### Results for crystals that contain germanium: band gaps

This table holds calculated band gaps for 10 crystals that contain germanium. The calculations were done in VASP 6.6.1 at the optB88-vdW level. All structures come from a preceding relaxation carried out with PBE. Mind that the mean atomic mass is not calculated here. It is fixed by the chemical formula.

```
crystal             mean atomic mass (u)  band gap (eV)
SiGe (zinc blende)                    50          0.687
La3Ge2N3O4 (Immm)                     56          0.220
GePb (zinc blende)                   140          0.000
SiGe2Pb (P3m1)                        95          0.000
Ni2Pt4Ge3 (Amm2)                     124          0.000
HfNbGe2O8 (I-4m2)                     45          0.000
ZrGe3O8 (P-4m2)                       36          2.159
Ge4SeS3 (Cm)                          58          0.381
Si5Ge (P3m1)                          36          0.638
CoPt3Si3Ge (Pm)                      100          0.000
```

If one sorts the crystals by band gap, the mean atomic mass mostly moves the other way: a larger band gap tends to come with a lower mean atomic mass. Compare Ge4SeS3 with HfNbGe2O8. The band gap of Ge4SeS3 is larger (0.381 eV against 0.000 eV), while its mean atomic mass is higher (58 u against 45 u), contrary to the tendency.